### Values of maximum gap near the Fermi level and maximum atomic spin moment for point defects in crystals that contain oxygen

The 8 point defects in crystals that contain oxygen below are listed with their maximum gap near the Fermi level and maximum atomic spin moment, computed by mBEEF in VASP. The geometries were taken from a prior relaxation with r2SCAN.

```
crystal,crystal structure,defect,max. gap near the Fermi level (eV),max. spin moment of an atom (μB)
LiLa2FeO6,R-3,"Ru-doped, cell of 40 atoms",0.7,2.5
MgNiO3,R-3,"H interstitial, cell of 41 atoms",1.0,0.8
BiFeO3,R3c,"Ta-doped, cell of 40 atoms",1.4,4.0
Ta2O5,C2/c,25% Ir,1.5,1.1
SnO2,P4_2/mnm,"Zn-doped, cell of 24 atoms",1.7,0.3
BaO2,I4/mmm,"far pair of B dopants, cell of 24 atoms",2.1,0.1
ZnSiO3,R-3,"Ag-doped, cell of 40 atoms",3.3,0.5
ZrO2,P2_1/c,"Cd-doped, cell of 24 atoms",3.7,0.5
```

Cd-doped ZrO2 has the largest maximum gap near the Fermi level in the table, 3.7 eV. The smallest is that of Ru-doped LiLa2FeO6, 0.7 eV. Crystals with a larger maximum atomic spin moment tend to have a smaller maximum gap near the Fermi level. A deviation: Cd-doped ZrO2 has maximum atomic spin moment 0.5 μB and maximum gap near the Fermi level 3.7 eV, while BaO2 (far pair of B dopants) has maximum atomic spin moment 0.1 μB and maximum gap near the Fermi level 2.1 eV. Although the maximum atomic spin moment of Cd-doped ZrO2 is larger, its maximum gap near the Fermi level is larger.